Calculated elastic constant C44, formation energy, elastic constant C33 and elastic constant C13 of crystals of space group R3m that contain phosphorus

For 8 crystals of space group R3m that contain phosphorus I computed elastic constant C44, formation energy, elastic constant C33 and elastic constant C13 at the PBEsol level in CP2K. The table gives the values.

| crystal | C44 (GPa) | formation energy (eV/atom) | C33 (GPa) | C13 (GPa) |
|---|---|---|---|---|
| SnPbPCl | 29.51 | -0.4533 | 55 | 32 |
| Al2AsP | 37.16 | -0.4994 | 149 | 39 |
| AlPN2 | 85.11 | -0.3711 | 327 | 74 |
| Al2BiP | 25.57 | -0.1109 | 114 | 29 |
| AlInBiP | 21.28 | -0.0681 | 98 | 27 |
| BaSnPCl | 15.31 | -1.1950 | 28 | 16 |
| Al2SbP | 30.45 | -0.2654 | 128 | 33 |
| GaTlAsP | 28.34 | -0.0645 | 120 | 32 |

Of all the crystals, GaTlAsP has the highest formation energy, at -0.0645 eV/atom, and BaSnPCl has the lowest, at -1.1950 eV/atom. I see no clear relation between the formation energy and the elastic constant C33 in this table. For the series Al2AsP -0.4994 eV/atom, Al2SbP -0.2654 eV/atom, Al2BiP -0.1109 eV/atom, in which one element moves down its group, I find that the formation energy increases steadily.